None of the numbers in this table were measured. They are the Debye temperature and band gap of 12 crystals of space group I-4m2, computed with r2SCAN in VASP 6.6.1.

\begin{tabular}{lrr}
\hline
crystal & elastic Debye temperature (K) & band gap (eV) \\
\hline
LaNbSiGeO8 & 461.57 & 2.72 \\
LaNbSi2O8 & 554.17 & 2.66 \\
SiGeSn2O8 & 583.83 & 2.47 \\
Al2GaP3 & 509.38 & 1.91 \\
Al4GaAs3P2 & 440.19 & 1.82 \\
Al2GaAs3 & 385.04 & 1.74 \\
MgCd2Te3 & 170.75 & 1.70 \\
Al2GaSb3 & 287.35 & 1.04 \\
AlIn2As3 & 286.73 & 0.79 \\
In3SbAs2 & 226.73 & 0.00 \\
In3As2N & 266.00 & 0.00 \\
Ga3As2N & 384.40 & 0.00 \\
\hline
\end{tabular}

There is a general tendency in the table for a higher Debye temperature to go along with a larger band gap. One exception is Ga3As2N. Its Debye temperature of 384.40 K is higher than the 170.75 K of MgCd2Te3, but its band gap, at 0.00 eV, is smaller than that of MgCd2Te3, at 1.70 eV. Calculations of this kind do not show whether all of these crystals can actually be made, and some of them exist only on paper.